## Table of formation energy and volume per atom for crystals of three elements

Listed here are 16 crystals of three elements with their formation energy and volume per atom, as calculated with PET-OMat-S in UPET.

| crystal | structure | formation energy (eV/atom) | volume per atom (Å³) |
|---|---|---|---|
| HfNbC2 | R-3m | −0.7923 | 11.9 |
| SrZn2P2 | P-3m1 | −0.7013 | 20.9 |
| ThReB4 | Cmmm | −0.5449 | 11.2 |
| HfMoC2 | R-3m | −0.5181 | 11.3 |
| ZnPb3S4 | R-3m | −0.4904 | 24.2 |
| Co3IrSi8 | C2/m | −0.4412 | 13.6 |
| Co2SiGe | Pmn2_1 | −0.3454 | 12.5 |
| Al9Ni2Pt | P4/mmm | −0.3080 | 14.3 |
| YMn2Al3 | P6/mmm | −0.3074 | 17.3 |
| Ta3NbIr8 | P3m1 | −0.3003 | 16.1 |
| RbIn6Au4 | P-6m2 | −0.2809 | 24.6 |
| In3SbP2 | Pm | −0.1542 | 29.5 |
| CoAuSi2 | Pmn2_1 | −0.1128 | 14.3 |
| AlIn2P3 | P-3m1 | −0.0822 | 19.5 |
| MnAl2W | P4/mmm | −0.0610 | 14.5 |
| Ge5SnN8 | R-3m | 0.0815 | 10.8 |

The largest volume per atom in the table belongs to In3SbP2 (29.5 Å³), the smallest to Ge5SnN8 (10.8 Å³). In this table the formation energy and the volume per atom show no clear relation.